Listed below are the volume per atom and formation energy of 11 crystals of space group R-3m, each computed at the rev-vdW-DF2 level with VASP 6.6.1.

```
crystal,volume per atom (Å³),formation energy (eV/atom)
GeSb2Te2S2,25.8,-0.09
Al2GeTe4,27.5,-0.09
FeBi2Se4,25.6,-0.22
In2SnTe4,31.6,-0.26
Bi3Se4,29.1,-0.32
Zr2Ti2C3N,11.4,-1.16
GePbI2F2,25.7,-1.31
Sc2Te2Se,26.9,-1.36
TiCdCl6,31.4,-1.43
SrMgI4,38.2,-1.48
MgHgO2,13.6,-1.69
```

The crystals In2SnTe4 and TiCdCl6 had nearly the same volume per atom (31.6 Å³ and 31.4 Å³) but clearly different values of formation energy (-0.26 eV/atom and -1.43 eV/atom). In this set of crystals, the formation energy varied without any apparent dependence on the volume per atom.